Calculated formation energy, mean nearest-neighbour distance and density of crystals of space group P2_1/c that contain fluorine

The table lists the formation energy, mean nearest-neighbour distance and density of 7 crystals of space group P2_1/c that contain fluorine, calculated with PET-MAD-S 1.6 in UPET 0.3.1.

| crystal | formation energy (eV/atom) | mean nearest-neighbour distance (Å) | density (g/cm³) |
|---|---|---|---|
| LiAgF4 | -1.87 | 1.911 | 4.07 |
| Na3ScF6 | -3.55 | 2.087 | 2.94 |
| LiScN2F2 | -2.09 | 1.795 | 2.81 |
| Na3LuF6 | -3.55 | 2.161 | 4.40 |
| Na3YF6 | -3.55 | 2.190 | 3.22 |
| CuF2 | -1.71 | 1.888 | 4.92 |
| Na3InF6 | -2.97 | 2.130 | 3.72 |

The mean nearest-neighbour distance ranges from 1.795 Å for LiScN2F2 to 2.190 Å for Na3YF6. As a rule, though not always, a higher formation energy comes with a smaller mean nearest-neighbour distance. Compare LiAgF4 and LiScN2F2: the formation energy is higher for LiAgF4 (-1.87 eV/atom as opposed to -2.09 eV/atom), yet the mean nearest-neighbour distance of LiAgF4 is larger, at 1.911 Å against 1.795 Å.